**Films with (100) faces: calculated ionisation energy, band gap and electron affinity**

Calculations with HISS in the unnamed plane-wave code supplied the ionisation energy, band gap and electron affinity shown here for 7 films with (100) faces. Relaxation of the structures had been done with HSE06 ahead of these runs.

```
crystal         crystal structure    film  ionisation energy (eV)  band gap (eV)  electron affinity (eV)
TeO2(100)              P2_12_12_1  10.7 Å                     7.9           4.51                    3.36
TaZn2N3(100)               Cmc2_1  14.6 Å                     6.6           3.98                    2.63
GaAg2BS4(100)                 I-4   8.2 Å                     6.8           3.15                    3.63
Pb3O4(100)                   Pbam  17.0 Å                     6.9           2.61                    4.33
InAg2BS4(100)                 I-4   8.3 Å                     6.2           2.61                    3.63
Ba2HfSe4(100)              I4/mmm   7.7 Å                     4.9           1.88                    3.02
Cd2SiSnP4(100)                I-4   8.6 Å                     5.6           1.66                    3.92
```

Sorting by band gap shows a tendency: the larger the band gap, the higher the ionisation energy, with some departures. Consider TaZn2N3(100) and Pb3O4(100). Although the band gap of TaZn2N3(100) is larger (3.98 eV against 2.61 eV), its ionisation energy is lower: 6.6 eV against 6.9 eV. Values of band gap range from 1.66 eV for Cd2SiSnP4(100) up to 4.51 eV for TeO2(100).